## Crystals that contain tin and their density and formation energy

For 7 crystals that contain tin, the table gives density and formation energy. The values come from PBE calculations run in VASP. Only the mean atomic mass is not calculated. It is fixed by the formula. PBE usually gives volumes slightly larger than measured, and so densities slightly too low.

| crystal | density (g/cm³) | formation energy (eV/atom) | mean atomic mass (u) |
|---|---|---|---|
| Si4Ge5Sn2C (Cm) | 4.6 | 0.26 | 60.41 |
| SiGe4Sn5 (R3m) | 5.1 | 0.11 | 91.22 |
| SnPbP2 (P2/m) | 5.7 | 0.03 | 96.96 |
| Pd4SiSn3 (R3) | 9.1 | -0.37 | 101.24 |
| CuAg11Sn4 (Amm2) | 9.4 | -0.01 | 107.81 |
| In7Au4Sn (P-43m) | 9.5 | -0.23 | 142.53 |
| In3Au7Sn2Bi3 (P3m1) | 11.3 | -0.06 | 172.51 |

Si4Ge5Sn2C and Pd4SiSn3 mark the two ends of the range in formation energy, with 0.26 eV/atom and -0.37 eV/atom. On the whole, formation energy runs against density: where the density is higher, the formation energy tends to be lower. In3Au7Sn2Bi3 and Pd4SiSn3 go against this: In3Au7Sn2Bi3 has the higher density of the two (11.3 g/cm³ against 9.1 g/cm³), yet its formation energy is higher, -0.06 eV/atom against -0.37 eV/atom.